Crystals that contain tantalum, refractive index, effective electron mass, Debye temperature and formation energy from calculation

Table contents: refractive index, effective electron mass, Debye temperature and formation energy of 6 crystals that contain tantalum, from PBEsol calculations performed with the unnamed plane-wave code.

\begin{tabular}{lrrrrr}
\hline
crystal & structure & long-wavelength refractive index & electron mass (mₑ) & elastic Debye temperature (K) & formation energy (eV/atom) \\
\hline
Na3TaSe3S & R3m & 1.6 & 2.130 & 110 & -0.94 \\
Ca2TaAlO6 & Fm-3m & 2.1 & 0.729 & 649 & -3.11 \\
TaAgO3 & R-3c & 2.6 & 0.456 & 406 & -2.02 \\
Mg2TaSb3O12 & Cmm2 & 2.1 & 0.398 & 567 & -2.08 \\
YTaO4 & Cmc2\_1 & 2.2 & 1.638 & 445 & -3.26 \\
LuTaO4 & Cmc2\_1 & 2.2 & 1.697 & 379 & -3.19 \\
\hline
\end{tabular}

Crystals with a larger effective electron mass tend to have a lower Debye temperature. For Ca2TaAlO6 and TaAgO3 the trend does not hold: Ca2TaAlO6 has the larger effective electron mass (0.729 mₑ, 0.456 mₑ for TaAgO3), and its Debye temperature of 649 K is higher than the 406 K of TaAgO3.